Results for crystals that contain sulfur: volume per atom, density of states near the Fermi level and formation energy

Each row below is one of 11 crystals that contain sulfur, with its volume per atom, density of states near the Fermi level and formation energy as calculated by VASP using PBEsol.

\begin{tabular}{lrrr}
\hline
crystal & volume per atom (Å³) & DOS within 0.2 eV of the Fermi level (states/eV per atom) & formation energy (eV/atom) \\
\hline
CoS (rock salt) & 12.126 & 1.162 & -0.1674 \\
CrRhS2O2 (Cmmm) & 13.004 & 0.503 & -0.8874 \\
Nb4BCS2 (P-3m1) & 13.572 & 0.410 & -0.9575 \\
ZrSeSN2 (I-4m2) & 15.649 & 0.529 & -0.1824 \\
YFeS3 (cubic perovskite) & 17.733 & 0.860 & -0.8513 \\
LiScNbS4 (P2/m) & 18.401 & 0.315 & -1.4267 \\
MoSnS4 (P-4m2) & 18.695 & 0.797 & -0.2337 \\
Ba2NiWS6 (Fm-3m) & 20.616 & 0.396 & -1.0393 \\
Ba2VSiS6 (P-3m1) & 21.061 & 0.368 & -1.3358 \\
Hg4TeSe2S (P4/mmm) & 23.572 & 0.524 & -0.0661 \\
InAgS2 (P3m1) & 24.111 & 0.177 & -0.3378 \\
\hline
\end{tabular}

If you sort by density of states near the Fermi level, CoS comes out on top with 1.162 states/eV per atom, while InAgS2 sits at the bottom with 0.177 states/eV per atom. Looking at density of states near the Fermi level and formation energy side by side, most crystals with a higher density of states near the Fermi level also show a higher formation energy. One exception is Nb4BCS2. Its density of states near the Fermi level is higher than that of InAgS2 (0.410 states/eV per atom against 0.177 states/eV per atom), yet its formation energy is lower (-0.9575 eV/atom against -0.3378 eV/atom).